# Results for the density of states near the Fermi level and Fermi velocity of crystals that contain nitrogen

For 6 crystals that contain nitrogen, the density of states near the Fermi level and Fermi velocity were computed at the WC level with PySCF. The values are given in the table. Structural relaxation had been performed beforehand with PBEsol. The mean atomic mass in the table was obtained directly from the formula and not from the calculations.

<table>
<tr><th>crystal</th><th>DOS within 0.2 eV of the Fermi level (states/eV per atom)</th><th>mean Fermi velocity (×10⁵ m/s)</th><th>mean atomic mass (u)</th></tr>
<tr><td>ZrMoN2 (P-6m2)</td><td>0.517</td><td>2.70</td><td>53.80</td></tr>
<tr><td>LaInN2 (P4/mmm)</td><td>0.339</td><td>3.12</td><td>70.44</td></tr>
<tr><td>BSbN2 (P-4m2)</td><td>0.550</td><td>4.19</td><td>40.15</td></tr>
<tr><td>HfTiCN (P4/mmm)</td><td>0.279</td><td>6.96</td><td>63.09</td></tr>
<tr><td>ZrHfCN (P4/mmm)</td><td>0.228</td><td>8.72</td><td>73.93</td></tr>
<tr><td>HfTaCN (P4/mmm)</td><td>0.309</td><td>9.21</td><td>96.36</td></tr>
</table>

The highest density of states near the Fermi level in the table was found for BSbN2, at 0.550 states/eV per atom, and the lowest for ZrHfCN, at 0.228 states/eV per atom. The data showed a general tendency for the mean atomic mass to be lower where the density of states near the Fermi level was higher.

Against this tendency, the density of states near the Fermi level of LaInN2 (0.339 states/eV per atom) exceeded that of HfTiCN (0.279 states/eV per atom), while the mean atomic mass of LaInN2, at 70.44 u, was higher than that of HfTiCN, at 63.09 u. The 3 crystals that contain carbon had a mean density of states near the Fermi level of 0.272 states/eV per atom, compared with 0.469 states/eV per atom for the others. Calculations of this kind did not establish whether all of these crystals can be made, and some exist only on paper.